Maximum zone-centre phonon frequency without LO shift, bulk modulus, shear modulus and lattice parameter a of crystals of space group P-6m2 that contain germanium

We calculated the maximum zone-centre phonon frequency without LO shift, bulk modulus, shear modulus and lattice parameter a of 13 crystals of space group P-6m2 that contain germanium with PET-MAD-S 1.6, using UPET 0.3.1. The table collects the results.

```
crystal    max. phonon at Γ, no LO shift (cm⁻¹)  bulk modulus (GPa)  shear modulus (GPa)   a (Å)
HfPt4Ge                                   180.2                 180                29.71  4.4935
NbRuGe                                    242.9                 190                62.22  4.2888
TaRuGe                                    243.4                 196                50.07  4.2600
Ge2Pb                                     249.9                  49                22.00  4.3233
RuMoGe                                    252.5                 200                81.93  4.2441
VRuGe                                     280.0                 196                46.57  4.1814
BaAlGe                                    340.0                  51                36.05  4.3540
Y2MgGeS6                                  370.6                  63                13.79  4.2043
Li4InGe                                   391.4                  32                14.01  4.6145
SiGe                                      466.5                  77                49.24  3.9067
Zr4CdGeC2                                 566.3                 118                60.44  3.3516
Sc2AgGeN4                                 603.0                 151                38.63  3.6230
Ti4InGeC2                                 606.6                 129                94.13  3.1129
```

Crystals with a higher maximum zone-centre phonon frequency without LO shift mostly have a smaller lattice parameter a. TaRuGe and Li4InGe are one counterexample. The maximum zone-centre phonon frequency without LO shift of Li4InGe (391.4 cm⁻¹) is higher than that of TaRuGe (243.4 cm⁻¹), but the lattice parameter a of Li4InGe (4.6145 Å) is larger than that of TaRuGe (4.2600 Å). The maximum zone-centre phonon frequency without LO shift ranges from 180.2 cm⁻¹ for HfPt4Ge up to 606.6 cm⁻¹ for Ti4InGeC2. VRuGe 280.0 cm⁻¹, NbRuGe 242.9 cm⁻¹, TaRuGe 243.4 cm⁻¹. Going down the group, the maximum zone-centre phonon frequency without LO shift does not move in one direction throughout.